I ran r2SCAN+D4 calculations in VASP 6.6.1 for 13 crystals that contain aluminium, and the table collects the resulting minimum direct gap and mean nearest-neighbour distance. The mean atomic mass in the table is not a calculated result. It follows directly from the formula.

| crystal | minimum direct gap (eV) | mean nearest-neighbour distance (Å) | mean atomic mass (u) |
|---|---|---|---|
| LiAlO2 (R-3m) | 7.732 | 1.95 | 16.48 |
| Al4CO4 (Cmc2_1) | 4.540 | 1.80 | 20.44 |
| Zn2Al3GaO8 (R-3m) | 4.378 | 1.92 | 29.24 |
| AlP (zinc blende) | 4.025 | 2.36 | 28.98 |
| AlBiO3 (R3c) | 3.443 | 1.96 | 56.79 |
| Al2Ga3N5 (R3m) | 2.849 | 1.91 | 33.32 |
| Al2Ga3P5 (R3m) | 2.286 | 2.35 | 41.80 |
| AlSb (zinc blende) | 2.090 | 2.67 | 74.37 |
| Al4GaInAs6 (C222) | 1.767 | 2.46 | 61.83 |
| InAlN2 (Pmn2_1) | 1.522 | 1.94 | 42.45 |
| AlGa3As3P (Amm2) | 1.453 | 2.40 | 61.49 |
| Al2Ga3As5 (R3m) | 1.401 | 2.45 | 63.77 |
| Al2SbAs (P3m1) | 0.786 | 2.51 | 62.66 |

The mean atomic mass and the mean nearest-neighbour distance broadly move together here. A higher mean atomic mass usually means a larger mean nearest-neighbour distance, though not in every case. An example that does not fit is InAlN2 against AlP: 42.45 u against 28.98 u in mean atomic mass, but 1.94 Å against 2.36 Å in mean nearest-neighbour distance, so the mean nearest-neighbour distance of InAlN2 is smaller. A similar case is Al2Ga3N5 against LiAlO2. The mean atomic mass of Al2Ga3N5 is higher (33.32 u versus 16.48 u), but its mean nearest-neighbour distance of 1.91 Å is smaller than the 1.95 Å of LiAlO2. The mean nearest-neighbour distance is largest for AlSb, with 2.67 Å, and smallest for Al4CO4, with 1.80 Å.